Minimum direct gap and ionisation energy of films with (11-20) faces

For 6 films with (11-20) faces, vdW-DF-C09 calculations in SIESTA yield the minimum direct gap and ionisation energy shown in the table. These calculations use structures previously relaxed with PBEsol.

| crystal | crystal structure | film | minimum direct gap (eV) | ionisation energy (eV) |
|---|---|---|---|---|
| ScAlO3(11-20) | R3c | 10.1 Å | 3.886 | 6.7 |
| AlGa3AsP3(11-20) | R3m | 9.7 Å | 1.331 | 5.2 |
| CdPbSeS(11-20) | R3m | 8.2 Å | 1.701 | 5.0 |
| InBAsP(11-20) | P3m1 | 7.4 Å | 1.135 | 4.9 |
| Pb5Te2Se2S(11-20) | R3m | 4.4 Å | 1.486 | 4.8 |
| GaInSbN(11-20) | P3m1 | 7.8 Å | 0.367 | 4.5 |

Crystals with a higher ionisation energy mostly have a larger minimum direct gap as well. AlGa3AsP3(11-20) and CdPbSeS(11-20) go the other way. AlGa3AsP3(11-20) has the higher ionisation energy, 5.2 eV against 5.0 eV, and still its minimum direct gap is smaller, 1.331 eV against 1.701 eV. At 3.886 eV, the minimum direct gap of ScAlO3(11-20) is the largest in the set. GaInSbN(11-20) has the smallest, 0.367 eV.